For 14 crystals of space group P-3m1 I calculated the formation energy and maximum atomic spin moment with rev-vdW-DF2, running the calculations in VASP 6.6.1. The table lists the results. The mean atomic mass is not a result of the calculations. It follows directly from each formula.

```
crystal   mean atomic mass (u)  formation energy (eV/atom)  max. spin moment of an atom (μB)
FeBr2                       72                      -0.637                              3.45
Zr2VSe6                     79                      -1.102                              1.28
Mn2Sb2O5                    48                      -1.104                              4.39
Co3Ni2Ru                    66                       0.103                              1.66
ReMoTe4                    132                      -0.015                              0.37
FeCl2                       42                      -0.843                              3.50
CrPtSe4                     94                      -0.404                              2.71
Co3Ni2Cu                    60                       0.015                              1.64
FeI2                       103                      -0.363                              3.36
VPtS4                       62                      -0.698                              1.12
VSn3Se8                     87                      -0.379                              1.04
Hf2VSe6                     98                      -1.093                              1.27
V3SnSe8                     75                      -0.527                              1.15
Ni2Ge2O5                    38                      -0.866                              0.88
```

The maximum atomic spin moment ranges from 0.37 μB for ReMoTe4 up to 4.39 μB for Mn2Sb2O5. In this table I see no clear relation between the mean atomic mass and the maximum atomic spin moment.